Table of lattice parameter a and density for crystals of space group P-4m2

Below are the lattice parameter a and density for 14 crystals of space group P-4m2. All values were calculated with PBEsol+D3(BJ) using GPAW 26.7.0.

| crystal | a (Å) | density (g/cm³) |
|---|---|---|
| Mg2SeS | 4.058 | 2.8 |
| Al2AsP | 3.913 | 3.1 |
| GaAlP2 | 3.847 | 3.3 |
| AlInP2 | 3.974 | 3.8 |
| GaAl3N4 | 3.120 | 4.0 |
| InBP2 | 3.519 | 4.6 |
| GaAlAs2 | 3.989 | 4.6 |
| MgCdTe2 | 4.518 | 5.0 |
| MgHgS2 | 4.085 | 5.2 |
| GaInSb2 | 4.409 | 5.9 |
| B2SbAs | 3.499 | 6.0 |
| ZnCdTe2 | 4.361 | 6.1 |
| TlCuS2 | 3.921 | 6.5 |
| GeSnC2 | 3.368 | 6.6 |

In this table, no clear link between the lattice parameter a and the density can be seen. A mean density of 3.8 g/cm³ is found for the 5 crystals that contain aluminium, and one of 5.4 g/cm³ for the others.